For 12 crystals that contain tin, the density and volume per atom were calculated with SevenNet at the SevenNet-l3i5 level and are given in the table. The mean atomic mass is not a result of the calculations. It follows directly from the chemical formula.

| crystal | structure | mean atomic mass (u) | density (g/cm³) | volume per atom (Å³) |
|---|---|---|---|---|
| SnS2 | P6_222 | 60.9 | 2.71 | 37.37 |
| Ni3Sn | Fm-3m | 73.7 | 9.43 | 12.98 |
| ZnSnO2 | R-3m | 54.0 | 6.92 | 12.96 |
| TiSiSnC | P3m1 | 51.7 | 4.58 | 18.72 |
| ZnCdSnO4 | Pmma | 51.5 | 6.36 | 13.45 |
| RbLaSn2O6 | I-42m | 55.8 | 6.61 | 14.00 |
| Li2AuSn | F-43m | 82.4 | 7.81 | 17.52 |
| Sn3Se2S | Cmmm | 91.0 | 5.63 | 26.83 |
| BaTi2SnO6 | I4mm | 44.8 | 4.98 | 14.92 |
| NiCu2Ag3Sn2 | R3m | 93.4 | 9.21 | 16.83 |
| Rb2Sn2O5 | P4/mmm | 54.3 | 5.33 | 16.91 |
| Mg6AlSn | P-6m2 | 36.4 | 2.76 | 21.92 |

The volume per atom is largest for SnS2 (37.37 Å³) and smallest for ZnSnO2 (12.96 Å³). There is a tendency for the volume per atom to be smaller in crystals whose density is higher. Li2AuSn has a higher density than ZnCdSnO4 (7.81 g/cm³ against 6.36 g/cm³), but its volume per atom is larger (17.52 Å³ against 13.45 Å³). The higher density of Li2AuSn compared with ZnCdSnO4 follows from its heavier atoms: the mean atomic mass is 82.4 u for Li2AuSn and 51.5 u for ZnCdSnO4. This outweighs the larger volume per atom of Li2AuSn. The 5 crystals that contain oxygen have a mean volume per atom of 14.45 Å³. For the others, the mean is 21.74 Å³.